### Crystals of space group P4/mmm that contain oxygen, calculated net spin moments per atom

Listed are 8 crystals of space group P4/mmm that contain oxygen with their net spin moments per atom, as calculated with r2SCAN+rVV10 in VASP. The underlying structures come from a prior relaxation with PBEsol. Mean atomic masses are taken from the formulas, not from the calculations.

```
crystal     mean atomic mass (u)  net moment per atom (μB)
SrMnCO2                    37.31                      0.21
Sr2TiRuO6                  42.02                      0.09
Sr2NbRuO6                  46.52                      0.12
Sr2RuSnO6                  49.10                      0.01
Ba2NbFeO6                  51.94                      0.47
Ba3Fe2SO5                  57.79                      0.84
Ba3Fe2SeO5                 62.06                      0.84
Ba3Fe2TeO5                 66.48                      0.85
```

In most cases, the net spin moment per atom increases as the mean atomic mass does. Sr2RuSnO6 departs from this. Its mean atomic mass is higher than that of SrMnCO2 (49.10 u against 37.31 u), yet its net spin moment per atom is smaller (0.01 μB against 0.21 μB). The net spin moment per atom is largest for Ba3Fe2TeO5, at 0.85 μB, and smallest for Sr2RuSnO6, at 0.01 μB. The 4 crystals that contain strontium have a mean net spin moment per atom of 0.11 μB, the others one of 0.75 μB.